The table below lists the ionisation energy, electron affinity and band gap of 14 films with (100) faces, which I calculated with PBEsol in Quantum ESPRESSO 7.5. The geometries come from an earlier relaxation with PBE.

```
crystal         crystal structure                     film  ionisation energy (eV)  electron affinity (eV)  band gap (eV)
MgF2(100)                  rutile                   11.7 Å                     9.5                    3.21            6.3
RbAlF4(100)                P4/mbm                   10.4 Å                     7.4                    1.47            5.9
SiO2(100)                I4_1/amd                    3.5 Å                     8.1                    3.20            4.9
ZrO2(100)                P4_2/mnm                   12.3 Å                     7.5                    3.92            3.6
ZrHfTi2O8(100)              I-4m2                    3.4 Å                     7.1                    3.80            3.3
ZrTiO4(100)                 I-4m2                    7.8 Å                     6.9                    3.93            2.9
HfNF(100)                  Pmn2_1                    6.6 Å                     4.9                    2.77            2.2
Cd3TeSeS(100)                Imm2                    4.4 Å                     5.4                    3.84            1.6
Nb2O5(100)                   C2/m                   12.9 Å                     5.9                    4.33            1.6
Al5As2P3(100)                   –   8 Å, As at the surface                     5.6                    4.33            1.3
Al5SbAsP3(100)                  –   8 Å, Sb at the surface                     5.4                    4.27            1.2
Hf2SeO3(100)                    –  10 Å, Se at the surface                     5.7                    4.81            0.9
SnPbSe2(100)               P4/nmm                    8.7 Å                     4.5                    3.72            0.8
AgInTe2(100)              P-42_1m                   14.7 Å                     5.1                    4.34            0.8
```

Sorting by electron affinity roughly reverses the order by band gap, since larger electron affinities tend to come with smaller band gaps. I note Nb2O5(100) against SnPbSe2(100) as an exception: the electron affinity is 4.33 eV vs. 3.72 eV, so the electron affinity of Nb2O5(100) is larger, while its band gap, 1.6 eV, is larger than the 0.8 eV I get for SnPbSe2(100). ZrO2(100) and HfNF(100) also go against the trend: ZrO2(100) has the larger electron affinity (3.92 eV against 2.77 eV), yet its band gap is larger, 3.6 eV against 2.2 eV for HfNF(100). Hf2SeO3(100) has the largest electron affinity in the table, 4.81 eV, and RbAlF4(100) has the smallest electron affinity, 1.47 eV. Taking only the 3 crystals that contain fluorine, I get a mean electron affinity of 2.48 eV, against 4.04 eV for all other entries.